## The volume per atom and longitudinal speed of sound of crystals of space group Amm2

The values in the table come from HSE06 calculations in the unnamed plane-wave code and give the volume per atom and longitudinal speed of sound of 6 crystals of space group Amm2.

| crystal | volume per atom (Å³) | longitudinal speed of sound (km/s) |
|---|---|---|
| Ti3Ag5 | 17.420 | 4.1 |
| Zr2TeSe | 21.630 | 5.3 |
| W2SiGe3 | 14.542 | 6.2 |
| WMoSiGe3 | 14.486 | 6.6 |
| W2Si3Ge | 13.751 | 6.9 |
| TaWMo2N4 | 10.120 | 7.2 |

On the whole, the longitudinal speed of sound falls as the volume per atom rises, with some exceptions. Zr2TeSe and Ti3Ag5 go against this tendency: Zr2TeSe has the larger volume per atom (21.630 Å³ against 17.420 Å³), yet its longitudinal speed of sound is higher (5.3 km/s against 4.1 km/s).